## Crystals of four elements, calculated band gap on the k-point mesh and net spin moment per atom

VASP calculations with r2SCAN gave the band gap on the k-point mesh and net spin moment per atom of the 7 crystals of four elements tabulated below. Before these calculations, each structure was relaxed with PBE+U. Gaps under 0.1 eV are given as zero. Unlike the other columns, the mean atomic mass comes from the formula alone.

| crystal | gap on the k-point mesh (eV) | mean atomic mass (u) | net moment per atom (μB) |
|---|---|---|---|
| MnNiAgO4 (Imma) | 0.00 | 40.79 | 0.571 |
| CsMnOF3 (Pbam) | 0.00 | 43.47 | 0.500 |
| Ba3MnPtO6 (R-3c) | 2.01 | 68.91 | 0.455 |
| LiMnFeO4 (Imma) | 0.74 | 25.96 | 0.286 |
| Ba2Mg2FeF10 (C2/m) | 1.05 | 37.94 | 0.267 |
| NaMgNiF6 (P-31c) | 0.95 | 24.44 | 0.000 |
| TiMn4SnO8 (I-4m2) | 0.59 | 36.74 | 0.000 |

Crystals with a larger net spin moment per atom mostly have a higher mean atomic mass. Against this, MnNiAgO4 has a larger net spin moment per atom than Ba3MnPtO6 (0.571 μB against 0.455 μB) but a lower mean atomic mass (40.79 u against 68.91 u).